## Data for point defects in crystals that contain lead: change in volume per atom and substitution energy

This table contains calculated change in volume per atom and substitution energy for 14 point defects in crystals that contain lead. Method: MACE-MPA-0. Code: MACE.

\begin{tabular}{lrrrr}
\hline
crystal & crystal structure & defect & change in volume (\%) & substitution energy (eV) \\
\hline
GaPbBO4 & Pnma & Ge-doped, cell of 28 atoms & -0.967 & 1.017 \\
Ni3Pb2S2 & R-3m & Zn-doped, cell of 28 atoms & 1.627 & 1.050 \\
Pb5Se4S & R-3m & Sb-doped, cell of 30 atoms & -0.614 & 0.942 \\
PbTiO3 & P4mm & In-doped, cell of 30 atoms & -1.384 & 0.981 \\
Pb3SeS2 & I4/mmm & Bi-doped, cell of 30 atoms & 1.252 & 2.015 \\
Pb4SeS3 & R-3m & P-doped, cell of 32 atoms & -0.119 & 1.587 \\
CaPbS2 & R-3m & Sc-doped, cell of 28 atoms & -1.109 & 0.622 \\
SrNb2PbO6 & P4/mmm & N-doped, cell of 30 atoms & 0.148 & 2.445 \\
Li6PtPb2 & P-62m & Sn-doped, cell of 27 atoms & -0.868 & -0.291 \\
PbTe & rock salt & Ti-doped, cell of 32 atoms & -1.664 & 0.182 \\
Pb6Te2Se3S & P3m1 & In-doped, cell of 36 atoms & -0.852 & 0.420 \\
SnPbTeS & R3m & As-doped, cell of 28 atoms & -0.732 & 0.835 \\
PdPb2 & I4/mcm & Ag-doped, cell of 24 atoms & 1.144 & 0.715 \\
Mg6SnPbO2 & Fm-3m & B-doped, cell of 30 atoms & 4.296 & 6.933 \\
\hline
\end{tabular}

Extremes of change in volume per atom: maximum 4.296 % (B-doped Mg6SnPbO2), minimum −1.664 % (Ti-doped PbTe). A higher substitution energy mostly goes with a larger change in volume per atom in these crystals. An exception is Ge-doped GaPbBO4: its substitution energy is higher than that of Ag-doped PdPb2 (1.017 eV against 0.715 eV), yet its change in volume per atom is smaller (−0.967 % against 1.144 %). Mean change in volume per atom: −1.083 % for the 3 crystals that contain tellurium, 0.310 % for the rest. The defects are neutral. Their energies refer to atoms exchanged with the pure elements.